Fermi velocity and maximum atomic spin moment across crystals that contain nickel

The Fermi velocity and maximum atomic spin moment below are computed values. We got them with WC in FLEUR, for 15 crystals that contain nickel. The geometries here were relaxed with PBE first. These calculations used them as they were.

```
crystal            mean Fermi velocity (×10⁵ m/s)  max. spin moment of an atom (μB)
MnZnNi2 (Pmmm)                              4.429                             3.332
MnGaNi2 (Heusler)                           4.161                             3.334
FeNiPt (P3m1)                               3.953                             2.832
FeCoNiPt (Pmmm)                             3.440                             2.927
FeNi (R-3m)                                 3.424                             2.539
CoNiRu2 (Pmmm)                              3.370                             1.014
FeNiPtW (P4mm)                              3.234                             2.847
FeNi (P4/nmm)                               3.035                             2.529
Ni2PdPt (R-3m)                              2.847                             0.817
Ni3Pd (Cmmm)                                2.792                             0.706
Co2NiRu (P4/mmm)                            2.506                             1.421
Ni2WSb (Heusler)                            2.482                             0.002
Mn2Ni (I4/mmm)                              2.459                             1.058
FeCoNi2 (F-43m)                             2.171                             2.709
Ni2CuIr (Pmmm)                              1.989                             0.174
```

Which crystal has the largest maximum atomic spin moment? That's MnGaNi2, at 3.334 μB. The smallest belongs to Ni2WSb, at 0.002 μB. Put the Fermi velocity next to the maximum atomic spin moment. Mostly, when one goes up, so does the other. Here's an exception. The Fermi velocity of CoNiRu2, 3.370 ×10⁵ m/s, is higher than the 2.171 ×10⁵ m/s of FeCoNi2. Even so, the maximum atomic spin moment of CoNiRu2 is smaller: 1.014 μB, where FeCoNi2 has 2.709 μB. Now group them. Crystals that contain iron: 6 of them, mean maximum atomic spin moment 2.731 μB. All the others: mean maximum atomic spin moment 1.318 μB. The Fermi velocity of FeNi (R-3m) is 3.424 ×10⁵ m/s. For CoNiRu2 it's 3.370 ×10⁵ m/s. Almost the same. But the maximum atomic spin moment is 2.539 μB for one and 1.014 μB for the other.